### Computed transverse speed of sound, longitudinal speed of sound and shear modulus of crystals that contain antimony

SevenNet-l3i5 calculations with SevenNet were performed for 13 crystals that contain antimony, and the resulting transverse speed of sound, longitudinal speed of sound and shear modulus are given in the table. The mean atomic mass column is determined by the formula of each crystal, not by the calculations.

| crystal | structure | transverse speed of sound (km/s) | longitudinal speed of sound (km/s) | mean atomic mass (u) | shear modulus (GPa) |
|---|---|---|---|---|---|
| AlGa2InSb3As | Cm | 1.90 | 3.6 | 90.18 | 18.1 |
| AlGa2InSb4 | Cm | 1.80 | 3.3 | 96.04 | 16.4 |
| Al5InSb2As4 | C222 | 2.45 | 4.7 | 66.08 | 24.4 |
| AlGa2Sb2As | P3m1 | 2.04 | 3.8 | 80.81 | 20.1 |
| Fe3NiSb4 | P2/m | 2.18 | 4.4 | 89.16 | 41.1 |
| GaInSb2 | P-4m2 | 1.66 | 3.1 | 107.02 | 14.8 |
| GaSbTe3 | Cc | 0.97 | 1.9 | 114.86 | 5.0 |
| Ga7SbAs2P4 | Cm | 2.71 | 4.9 | 63.11 | 33.8 |
| TaNb3Zn2Ge4Sb2 | I4mm | 2.36 | 4.8 | 93.71 | 46.8 |
| In3SbP2 | I-4m2 | 2.20 | 4.0 | 88.03 | 23.8 |
| AlTlSb2 | P-4m2 | 1.36 | 3.0 | 118.72 | 10.6 |
| TiAlSb2 | P-4m2 | 1.47 | 3.8 | 79.59 | 9.2 |
| TaFeSb | half-Heusler | 2.28 | 4.8 | 119.52 | 58.8 |

The highest longitudinal speed of sound is found for Ga7SbAs2P4 (4.9 km/s), the lowest for GaSbTe3 (1.9 km/s). A broad positive correlation between transverse speed of sound and longitudinal speed of sound is observed, with a higher transverse speed of sound mostly going together with a higher longitudinal speed of sound. An exception is provided by AlGa2InSb4 and TiAlSb2: AlGa2InSb4 has the higher transverse speed of sound (1.80 km/s against 1.47 km/s), yet its longitudinal speed of sound is lower (3.3 km/s against 3.8 km/s). The mean longitudinal speed of sound is 3.4 km/s for the 6 members that contain gallium and 4.2 km/s for the remainder of the set.